For 11 crystals of two elements, the transverse speed of sound, Young's modulus and bulk modulus were calculated at the PET-MAD-S 1.6 level using UPET. The results are collected in the following table.

```
crystal     structure  transverse speed of sound (km/s)  Young's modulus (GPa)  bulk modulus (GPa)
Si5C7              C2                             7.753                 455.32                 236
VPd2             Immm                             2.756                 206.65                 184
Ta2I             C2/m                             2.142                 148.28                 112
Si5Sn3          P-43m                             2.992                  92.00                  65
Al2Pd    antifluorite                             2.410                  82.51                 116
NaAu2     cubic Laves                             1.557                  73.64                  74
WSe3           P6/mmm                             2.122                  67.62                  71
ThSc           P4/mmm                             1.730                  61.85                  49
Li2S3          Cmc2_1                             2.823                  38.60                  26
Li2La          P6/mmm                             1.734                  24.50                  18
AuPb4            Ccce                             0.808                  21.30                  43
```

The Young's modulus and the bulk modulus tend to rise together: where the Young's modulus is higher, the bulk modulus is usually higher too. An exception: Si5Sn3 has a higher Young's modulus than NaAu2 (92.00 GPa and 73.64 GPa), but the bulk modulus of Si5Sn3, 65 GPa, is lower than that of NaAu2, 74 GPa. At one end of the bulk modulus range stands Si5C7 with 236 GPa. At the other end stands Li2La with 18 GPa.